Crystals that contain nitrogen and their elastic constant C11, estimated Vickers hardness and elastic constant C12

The table below lists elastic constant C11, estimated Vickers hardness and elastic constant C12 for 9 crystals that contain nitrogen. All values were calculated with MACE-MPA-0+D3(BJ) in MACE.

```json
[
  {"crystal": "Si3Ge3N8 (R3)", "C11 (GPa)": 410, "estimated Vickers hardness (GPa)": 17.96, "C12 (GPa)": 145.1},
  {"crystal": "AlN (zinc blende)", "C11 (GPa)": 301, "estimated Vickers hardness (GPa)": 17.87, "C12 (GPa)": 165.5},
  {"crystal": "Al5GaN6 (P3m1)", "C11 (GPa)": 362, "estimated Vickers hardness (GPa)": 16.39, "C12 (GPa)": 135.8},
  {"crystal": "Al2GaInN4 (P-4m2)", "C11 (GPa)": 337, "estimated Vickers hardness (GPa)": 13.73, "C12 (GPa)": 48.9},
  {"crystal": "InAlN2 (P3m1)", "C11 (GPa)": 262, "estimated Vickers hardness (GPa)": 11.50, "C12 (GPa)": 109.9},
  {"crystal": "InN (wurtzite)", "C11 (GPa)": 196, "estimated Vickers hardness (GPa)": 7.75, "C12 (GPa)": 97.4},
  {"crystal": "Al2PN (P3m1)", "C11 (GPa)": 172, "estimated Vickers hardness (GPa)": 6.76, "C12 (GPa)": 86.0},
  {"crystal": "AlGaPN (P3m1)", "C11 (GPa)": 141, "estimated Vickers hardness (GPa)": 6.18, "C12 (GPa)": 66.4},
  {"crystal": "Sn3N4 (P6_3/m)", "C11 (GPa)": 189, "estimated Vickers hardness (GPa)": 5.46, "C12 (GPa)": 113.8}
]
```

For estimated Vickers hardness, Si3Ge3N8 is at the top with 17.96 GPa. Sn3N4 is at the bottom with 5.46 GPa. Crystals with a higher estimated Vickers hardness mostly have a higher elastic constant C11 as well. It is a tendency, not a strict rule. AlN and Al5GaN6 go against this. AlN has the higher estimated Vickers hardness, 17.87 GPa against 16.39 GPa. Yet its elastic constant C11 is lower, 301 GPa against 362 GPa. With 17.96 GPa and 17.87 GPa, Si3Ge3N8 and AlN are close in estimated Vickers hardness. In elastic constant C11 they are not, at 410 GPa against 301 GPa.